## Crystals of space group Pmmn: volume per atom and band gap

Listed below are 7 crystals of space group Pmmn together with their volume per atom and band gap, as calculated in Quantum ESPRESSO 7.5 at the rev-vdW-DF2 level.

```
crystal  volume per atom (Å³)  band gap (eV)
WMoSe4                   20.6            0.9
LuSBr                    27.6            2.8
RhSBr                    22.0            0.0
ReMoS4                   17.6            0.0
WMoTe4                   25.7            0.7
CuTe                     22.5            0.0
SrBeF4                   13.9            7.2
```

In this table there is no clear relation between the volume per atom and the band gap.